**Calculated change in volume per atom, density of states near the Fermi level and distance to the site's neighbours for point defects in crystals that contain copper**

The table below gives the change in volume per atom, density of states near the Fermi level and distance to the site's neighbours for 7 point defects in crystals that contain copper. All numbers come from PBEsol calculations run in VASP 6.6.1.

| crystal | crystal structure | defect | change in volume (%) | DOS within 0.4 eV of the Fermi level (states/eV per atom) | mean distance to neighbours (Å) |
|---|---|---|---|---|---|
| LaCuSi | P6_3/mmc | Sn-doped, cell of 24 atoms | 2.12 | 0.61 | 2.58 |
| SrCuP | P6_3/mmc | 12.5% Ni | −0.53 | 0.21 | 2.29 |
| SrCuSb | P6_3/mmc | As-doped, cell of 24 atoms | −1.68 | 0.24 | 2.45 |
| Al2Cu | P-3m1 | Sn-doped, +2% biaxial strain in the (0001) plane, cell of 27 atoms | 0.34 | 0.29 | 2.87 |
| CuSe2 | Pnnm | In-doped, cell of 24 atoms | 3.80 | 0.42 | 2.75 |
| Cu | fcc | Ru-doped, cell of 27 atoms | 1.11 | 0.38 | 2.55 |
| AlCu | P4/mmm | Ag-doped, +1.5% biaxial strain in the (001) plane, cell of 32 atoms | 2.19 | 0.31 | 2.80 |

Sn-doped LaCuSi has a density of states near the Fermi level of 0.61 states/eV per atom. This is the highest density of states near the Fermi level in the table. SrCuP with 12.5% Ni has the lowest density of states near the Fermi level, at 0.21 states/eV per atom. The columns for density of states near the Fermi level and change in volume per atom show a trend. The change in volume per atom mostly increases as the density of states near the Fermi level increases. Comparing Sn-doped LaCuSi and In-doped CuSe2 shows an exception. The density of states near the Fermi level is higher for Sn-doped LaCuSi (0.61 states/eV per atom) than for In-doped CuSe2 (0.42 states/eV per atom). The change in volume per atom, however, is smaller for Sn-doped LaCuSi (2.12 %) than for In-doped CuSe2 (3.80 %).